We calculate the surface energy, minimum direct gap, mean nearest-neighbour distance and ionisation energy of 12 films with (100) faces with PBEsol, running Quantum ESPRESSO, and collect the results in this table.

| crystal | crystal structure | film | surface energy (J/m²) | minimum direct gap (eV) | mean nearest-neighbour distance (Å) | ionisation energy (eV) |
|---|---|---|---|---|---|---|
| RbAuO2(100) | Cmcm | 9.4 Å | 0.2 | 1.40 | 2.1833 | 3.6 |
| GaTlSe2(100) | I4/mcm | 15.9 Å | 0.2 | 0.54 | 2.6259 | 5.6 |
| Rb2S3(100) | Cmc2_1 | 14.7 Å | 0.2 | 1.32 | 2.5480 | 4.5 |
| ZrHfSe4(100) | I-4m2 | 5.3 Å | 0.3 | 0.91 | 2.5279 | 5.8 |
| GaInAs2(100) | Pmn2_1 | 8.3 Å | 0.6 | 1.02 | 2.4885 | 5.0 |
| Al2In3P5(100) | I-4m2 | 6.1 Å | 0.9 | 0.71 | 2.4432 | 5.3 |
| ZrO2(100) | P4_2/nmc | 3.6 Å | 0.9 | 3.61 | 1.9815 | 6.1 |
| Sc2InN3(100) | C2/m | 6.8 Å | 1.1 | 0.94 | 2.2259 | 4.1 |
| SiGeO4(100) | P-42_1m | 4.3 Å | 1.1 | 3.22 | 1.7410 | 8.7 |
| La2AlGaO6(100) | I4/m | 10.8 Å | 1.2 | 3.38 | 1.9843 | 6.2 |
| HfNbNO3(100) | P2_1 | 14.9 Å | 1.4 | 2.54 | 1.9918 | 7.0 |
| Al2B3N5(100) | C2 | 12.5 Å | 2.5 | 3.57 | 1.5853 | 5.7 |

As a rule, though not without exceptions, the mean nearest-neighbour distance is smaller where the surface energy is higher. GaInAs2(100) and RbAuO2(100) run against this tendency: GaInAs2(100) has the higher surface energy (0.6 J/m² against 0.2 J/m²), yet its mean nearest-neighbour distance is larger (2.4885 Å against 2.1833 Å).

The tendency likewise fails for HfNbNO3(100) and SiGeO4(100). With 1.4 J/m², the surface energy of HfNbNO3(100) is higher than the 1.1 J/m² of SiGeO4(100), while the mean nearest-neighbour distance of HfNbNO3(100) is larger, at 1.9918 Å against 1.7410 Å. Averaged over the 3 crystals that contain nitrogen, the surface energy comes to 1.7 J/m². The other crystals give a mean of 0.6 J/m².